This table collects calculated Debye temperature and elastic constant C33 for 17 crystals of space group R-3m, obtained with PET-MAD-S 1.6 as implemented in UPET 0.3.1.

| crystal | elastic Debye temperature (K) | C33 (GPa) |
|---|---|---|
| MgSn3C4N8 | 337.3 | 175.86 |
| Zr3PtS8 | 276.1 | 78.87 |
| GaInBi2 | 148.4 | 55.09 |
| Ta2AlC | 403.8 | 236.57 |
| Ag3Au2 | 184.0 | 160.71 |
| ZrNb3N4 | 495.0 | 305.16 |
| Hf2Ti3C5 | 678.9 | 444.70 |
| InCuSn | 197.3 | 84.13 |
| Cd2NF | 261.4 | 123.63 |
| Zn2Au3 | 140.5 | 166.66 |
| TiVSi2 | 506.1 | 175.37 |
| Sc4GaN5 | 789.6 | 431.58 |
| Rb2KAu3Sb2 | 101.7 | 45.27 |
| Ta2GeC | 309.0 | 252.52 |
| Ta6NbC7 | 474.0 | 360.74 |
| CdPbTe2 | 161.6 | 63.36 |
| Ti2GaC | 589.7 | 303.15 |

Of all entries, Hf2Ti3C5 has the highest elastic constant C33 (444.70 GPa) and Rb2KAu3Sb2 the lowest (45.27 GPa). Where the elastic constant C33 is higher, the Debye temperature is in most cases higher too. For Zn2Au3 and Zr3PtS8, the tendency is reversed. Although Zn2Au3 has the higher elastic constant C33 (166.66 GPa against 78.87 GPa), its Debye temperature of 140.5 K is lower than that of Zr3PtS8, 276.1 K. The 6 crystals that contain carbon have a mean elastic constant C33 of 295.59 GPa, while the others average 153.62 GPa.